Listed below are 6 crystals that contain lithium together with their band gap, density and net spin moment per atom, as calculated with r2SCAN using the unnamed code.

```
crystal         structure  band gap (eV)  density (g/cm³)  net moment per atom (μB)
CsLiCoF4           P4/mmm          0.000              4.1                     0.000
LiCo2O4            spinel          0.000              5.0                     0.143
Li4MnFe3As4O16         Pm          0.719              4.3                     0.607
Li4VCO6                C2          1.094              2.7                     0.083
Li2MnN2             P-3m1          1.200              3.9                     0.600
LiVMnO4              Cmcm          1.331              3.8                     0.714
```

Crystals with a larger band gap tend to have a lower density. Li4MnFe3As4O16 and CsLiCoF4 run against this tendency. Li4MnFe3As4O16 has the larger band gap of the two (0.719 eV and 0.000 eV), while its density is higher (4.3 g/cm³ and 4.1 g/cm³).

The calculations say nothing about whether these crystals can all be made. Some of them exist only on paper.